We calculated the minimum direct gaps of 13 crystals of four elements with G0W0@PBE in VASP. The results are collected in the table below. The structures used here are not relaxed with the same method. They were relaxed earlier with PBE. The mean atomic mass follows from the chemical formula alone, so it is not a calculated result.

```
crystal             minimum direct gap (eV)  mean atomic mass (u)
MgGa2SiO6 (P-6m2)                     2.116                    29
LiNiBrO6 (P312)                       2.250                    27
CdHOF (P6_3mc)                        4.230                    37
KAs4IO6 (P6/mmm)                      4.610                    47
YAl2InN4 (Pm)                         2.558                    39
Na2Li2Se3S (P3m1)                     1.506                    41
ScGaIn2N4 (P3m1)                      1.377                    50
SiGeSn2O8 (Pm)                        2.820                    39
LaAl2BiO6 (Imm2)                      4.602                    50
Mg4TeSeS2 (P3m1)                      2.623                    46
CaSnB2O6 (R-3)                        6.278                    28
BaSrZr2O6 (P4/mmm)                    4.946                    50
MgCdSn2O6 (R3)                        3.027                    47
```

CaSnB2O6 has the largest minimum direct gap, 6.278 eV. ScGaIn2N4 has the smallest, 1.377 eV. There is no clear trend linking the minimum direct gap to the mean atomic mass in this set of crystals.